The volumes per atom given here for 10 crystals of space group P6_3/mmc are results of RPBE calculations run in VASP 6.6.1. The mean atomic mass follows from the chemical formula alone.

<table>
<tr><th>crystal</th><th>mean atomic mass (u)</th><th>volume per atom (Å³)</th></tr>
<tr><td>Pb</td><td>207.2</td><td>33.24</td></tr>
<tr><td>Ta</td><td>180.9</td><td>19.13</td></tr>
<tr><td>Lu</td><td>175.0</td><td>30.68</td></tr>
<tr><td>La</td><td>138.9</td><td>39.33</td></tr>
<tr><td>Sb</td><td>121.8</td><td>27.95</td></tr>
<tr><td>Ag</td><td>107.9</td><td>18.67</td></tr>
<tr><td>Pd</td><td>106.4</td><td>15.81</td></tr>
<tr><td>Rh</td><td>102.9</td><td>14.36</td></tr>
<tr><td>Sc</td><td>45.0</td><td>25.74</td></tr>
<tr><td>P</td><td>31.0</td><td>14.88</td></tr>
</table>

Among these crystals, the volume per atom is largest for La (39.33 Å³) and smallest for Rh (14.36 Å³). A larger volume per atom mostly goes with a higher mean atomic mass in this table. La has a larger volume per atom than Ta, 39.33 Å³ against 19.13 Å³. Its mean atomic mass is nevertheless lower, 138.9 u against 180.9 u.